Crystals that contain niobium: density and volume per atom

We use VASP to calculate, with PBE, the density and volume per atom of 16 crystals that contain niobium. The table collects the results.

```
crystal     structure  density (g/cm³)  volume per atom (Å³)
Nb3Ru2N5         R-3m              8.8                  10.4
ScNbO4          P-4m2              5.1                  10.8
ZrNb2MoN4          Cm              8.1                  11.1
NbW2CN2            Pm             12.3                  11.3
HfNb2C3          C2/m              9.5                  11.6
ZrNbCN         P4/mmm              7.4                  11.8
Nb6SiC2N3        Amm2              7.4                  12.2
Ta2NbAlCo8       C2/m             10.7                  12.3
TiNbAl2Ru4     P4/mmm              8.6                  14.4
HfNbSi4          F222              6.9                  15.4
NbV2            P-3m1              6.9                  15.5
LiNbSO           Imm2              3.9                  15.8
HfTiNb2Si4       Pmmm              6.8                  16.1
NbRe             Cmmm             14.2                  16.3
Ta2Nb2As3P         P1              9.7                  17.2
YNb              R-3m              6.5                  23.4
```

The volume per atom is largest for YNb and smallest for Nb3Ru2N5: 23.4 Å³ against 10.4 Å³. Knowing the volume per atom of a crystal in this table tells us little about its density.

Mean atomic mass over volume per atom gives the density. For masses in u and volumes in Å³, the conversion to g/cm³ uses a factor of 1.6605. Splitting the table, we find a mean volume per atom of 11.4 Å³ among the 5 crystals that contain nitrogen and 15.3 Å³ among the remaining ones.